Current results on substitution energy and distance to the site's neighbours for germanium-doped crystals

This report covers 12 germanium-doped crystals. For each of them I calculated the substitution energy and distance to the site's neighbours with LDA in VASP, and the table gives the values.

```
crystal     crystal structure                                                               defect  substitution energy (eV)  mean distance to neighbours (Å)
AlN                  wurtzite                                           Ge-doped, cell of 36 atoms                       5.0                             2.00
NbCrAlC                P6_3mc                                           Ge-doped, cell of 32 atoms                       3.1                             2.39
GaAlN2                   P3m1                                           Ge-doped, cell of 36 atoms                       2.8                             1.90
TaNbP2                   Imm2  Ge-doped, +0.5% biaxial strain in the (010) plane, cell of 36 atoms                       1.8                             2.57
BeSnAs2                   R3m                                           Ge-doped, cell of 28 atoms                       1.4                             2.39
In2S3                    R-3c                                           Ge-doped, cell of 30 atoms                       1.3                             2.53
AlNi                CsCl type                                           Ge-doped, cell of 32 atoms                       1.0                             2.44
Ga3As2N                  P3m1                                           Ge-doped, cell of 24 atoms                       0.9                             2.35
Ga3Sb2As                 P3m1   Ge-doped, +3% biaxial strain in the (0001) plane, cell of 24 atoms                       0.6                             2.45
In                     I4/mmm                                           Ge-doped, cell of 27 atoms                       0.4                             3.20
Li4HgRh2Si                R3m                                           Ge-doped, cell of 32 atoms                       0.2                             2.52
V3Bi3N8                    Pm                                           Ge-doped, cell of 28 atoms                      -1.4                             1.87
```

As far as these results go, there is no clear link between distance to the site's neighbours and substitution energy. The 4 crystals that contain aluminium have a mean substitution energy of 3.0 eV, while the others average 0.7 eV.